Crystals of space group I-4: band gap and mean nearest-neighbour distance

For 10 crystals of space group I-4, the band gap and mean nearest-neighbour distance were calculated with r2SCAN in VASP 6.6.1 and collected in the table below.

```
crystal,band gap (eV),mean nearest-neighbour distance (Å)
GeCO4,5.3,1.45
HfSi5N8,4.0,1.75
ZrSi4GeN8,2.9,1.76
HfGe5N8,1.9,1.86
HfSn5N8,0.8,2.05
AlGaCdS4,3.0,2.30
Cd2SiGeAs4,0.6,2.45
ZnIn2Se4,1.5,2.51
Cd2SnPbP4,0.2,2.55
Mg4HgTe5,2.2,2.80
```

Of all entries, Mg4HgTe5 had the largest mean nearest-neighbour distance, at 2.80 Å, and GeCO4 the smallest, at 1.45 Å. In most pairs of crystals, the one with the larger band gap had the smaller mean nearest-neighbour distance. Mg4HgTe5 and HfSn5N8 did not fit this. The band gap of Mg4HgTe5 was larger (2.2 eV against 0.8 eV), but its mean nearest-neighbour distance, 2.80 Å, was larger than the 2.05 Å of HfSn5N8.